Computed mean nearest-neighbour distance, elastic constant C11 and formation energy for crystals of space group R-3m that contain aluminium

We calculated the mean nearest-neighbour distance, elastic constant C11 and formation energy of 9 crystals of space group R-3m that contain aluminium. The method was PET-OMat-S, and the runs were done in UPET.

```
crystal     mean nearest-neighbour distance (Å)  C11 (GPa)  formation energy (eV/atom)
GaAlN2                                     2.07     479.99                      −0.638
Al4NiIrRu2                                 2.54     352.68                      −0.783
Hf5Al2C3                                   2.41     301.32                      −0.801
TiNbAl2Ni4                                 2.54     261.90                      −0.532
MnAl2FePt4                                 2.65     205.39                      −0.615
Al3Co2                                     2.47     194.84                      −0.229
Al2Co2Ag                                   2.53     182.28                      −0.026
Al3Rh                                      2.62     162.87                      −0.410
ZnAl4                                      2.82     102.11                       0.005
```

GaAlN2 has the highest elastic constant C11 here, 479.99 GPa. ZnAl4 has the lowest, 102.11 GPa. Put the elastic constant C11 next to the formation energy. Where the elastic constant C11 is higher, the formation energy is mostly lower. Compare GaAlN2 with Hf5Al2C3. The elastic constant C11 is 479.99 GPa for GaAlN2 and 301.32 GPa for Hf5Al2C3. The formation energy is −0.638 eV/atom for GaAlN2 and −0.801 eV/atom for Hf5Al2C3. So here the trend breaks, since the formation energy of GaAlN2 is higher.